**Calculated volume per atom and density for crystals that contain cadmium**

We calculated volume per atom and density for 6 crystals that contain cadmium with PBE+D2, using Quantum ESPRESSO 7.5. The table gives the results. The mean atomic mass column follows directly from each formula and was not calculated.

| crystal | structure | volume per atom (Å³) | mean atomic mass (u) | density (g/cm³) |
|---|---|---|---|---|
| CdSnAs2 | I-42d | 27.579 | 95.24 | 5.73 |
| CdSnAs2 | R-3m | 21.910 | 95.24 | 7.22 |
| ZrCdSeC | P3m1 | 22.096 | 73.65 | 5.54 |
| CdS | rock salt | 19.503 | 72.23 | 6.15 |
| Mg2ZnCdSe4 | P4mm | 20.558 | 67.79 | 5.48 |
| Mg2ZnCdO4 | P4mm | 10.798 | 36.30 | 5.58 |

The volume per atom ranges from 10.798 Å³ for Mg2ZnCdO4 to 27.579 Å³ for CdSnAs2 (I-42d). Crystals with a larger volume per atom mostly have a higher mean atomic mass. ZrCdSeC departs from this. Its volume per atom is larger than that of CdSnAs2 (R-3m) (22.096 Å³ against 21.910 Å³), yet its mean atomic mass is lower (73.65 u against 95.24 u).